Table of volume per atom and density: crystals of two elements

This memo covers 16 crystals of two elements. Their volume per atom and density were calculated with the unnamed code using PBE, and the results are tabulated below.

| crystal | volume per atom (Å³) | density (g/cm³) |
|---|---|---|
| Ca3O (I4/mmm) | 27.46 | 2.06 |
| Na3Al (Fm-3m) | 28.16 | 1.42 |
| Nb2Cl3 (P-3m1) | 23.11 | 4.20 |
| Sb3S5 (P4mm) | 31.64 | 3.45 |
| CsNi (P6_3/mmc) | 64.26 | 2.48 |
| PC2 (C2/m) | 12.66 | 2.40 |
| Sb2S (P6/mmm) | 26.37 | 5.78 |
| In3Se (P-6m2) | 36.90 | 4.76 |
| Zr3Mn (Cu3Au type) | 20.95 | 6.51 |
| W4S (P6/mmm) | 24.33 | 10.47 |
| Al3Ni2 (P-3m1) | 13.89 | 4.74 |
| LiF3 (Im-3m) | 10.72 | 2.48 |
| NaOs2 (CdI2 type) | 16.67 | 13.39 |
| ZnAl (rock salt) | 18.70 | 4.10 |
| SrMo (P3_221) | 25.65 | 5.94 |
| Be5Te (P3) | 16.18 | 2.95 |

Comparing volume per atom with density across the table shows no obvious pattern. Mean atomic mass in u, divided by volume per atom in Å³ and multiplied by 1.6605, gives the density in g/cm³. The largest volume per atom belongs to CsNi (64.26 Å³) and the smallest to LiF3 (10.72 Å³).